## Volume per atom and formation energy for a set of crystals of space group P6/mmm

Listed here are the volume per atom and formation energy of 21 crystals of space group P6/mmm, as obtained from PBEsol calculations run in the unnamed plane-wave code. The mean atomic mass is given by the formula of each crystal and was not computed.

```
crystal   volume per atom (Å³)  formation energy (eV/atom)  mean atomic mass (u)
TiC2                     7.678                      0.4032                 23.96
YB2                     11.827                     -0.6280                 36.84
WB2                      8.673                     -0.1346                 68.49
Pd6MoSi6                14.490                     -0.3437                 69.46
GdCo5                   13.236                     -0.0575                 75.32
LaRu2                   21.936                      0.1306                113.68
GdNi5                   13.111                     -0.3118                 75.12
LiPt5                   17.249                     -0.0583                163.72
CuC6                     8.636                      0.4176                 19.37
YPt5                    17.727                     -0.6613                177.38
Ni6MoSi6                11.537                     -0.5635                 47.43
HfSi2                   15.992                     -0.2407                 78.22
LaGa2                   23.087                     -0.7223                 92.79
WS3                     27.271                     -0.0796                 70.00
CoSi                    12.194                     -0.5302                 43.51
Mn3Ge2Pb                15.774                     -0.0145                 86.21
ZrTi3B8                  8.844                     -1.0857                 26.78
SrSi2                   22.039                     -0.3821                 47.93
ZnC6                    15.196                      0.1858                 19.64
SrGa2Pt3                18.058                     -0.8698                135.38
SrZn2Cu3                16.260                     -0.1303                 68.17
```

- Of the crystals in the table, CuC6 has the highest formation energy (0.4176 eV/atom) and ZrTi3B8 the lowest (-1.0857 eV/atom).
- We see no clear connection between the formation energy and the mean atomic mass of these crystals.
- With a formation energy of -0.0575 eV/atom for GdCo5 and -0.0583 eV/atom for LiPt5, the two are almost equal in formation energy. Their mean atomic mass, however, differs clearly: 75.32 u against 163.72 u.
- If we separate the 3 crystals that contain carbon from the rest, their mean formation energy is 0.3355 eV/atom, against -0.3713 eV/atom for the rest.